## Band gap, electron affinity and ionisation energy for a set of films with (100) faces that contain oxygen

The following 11 films with (100) faces that contain oxygen were calculated with LDA in VASP 6.6.1, and the table gives their band gap, electron affinity and ionisation energy. The calculations were performed on structures previously relaxed with PBEsol.

```
crystal         crystal structure    film  band gap (eV)  electron affinity (eV)  ionisation energy (eV)
SnO2(100)                  rutile  11.9 Å           1.48                   6.864                    8.35
HfSnO4(100)                  Cmmm   6.8 Å           1.72                   6.330                    8.05
AlNO4(100)                   P2_1  11.6 Å           1.78                   5.293                    7.08
TiO2(100)                P4_2/mnm  11.5 Å           2.02                   5.912                    7.93
Li2SnO3(100)               Cmc2_1   5.0 Å           2.42                   4.094                    6.52
ZrTiO4(100)                  C2/m  18.2 Å           2.96                   4.710                    7.67
AlGaO3(100)                  C2/m  17.5 Å           3.10                   4.044                    7.15
MgTa2O6(100)             P4_2/mnm   9.5 Å           3.26                   5.132                    8.39
BaCaZr2O6(100)               Imm2  11.7 Å           3.78                   2.031                    5.81
Al2O3(100)                   C2/m  11.5 Å           4.37                   2.891                    7.27
SiO2(100)                  Pna2_1   5.1 Å           5.51                   3.186                    8.70
```

At the upper end of the electron affinity range is SnO2(100) with 6.864 eV. At the lower end is BaCaZr2O6(100) with 2.031 eV. There is a tendency for the band gap to be smaller in crystals whose electron affinity is larger, with some exceptions. The tendency does not hold for MgTa2O6(100) compared with Li2SnO3(100). With a larger electron affinity (5.132 eV, against 4.094 eV for Li2SnO3(100)), MgTa2O6(100) has a larger band gap, 3.26 eV against 2.42 eV.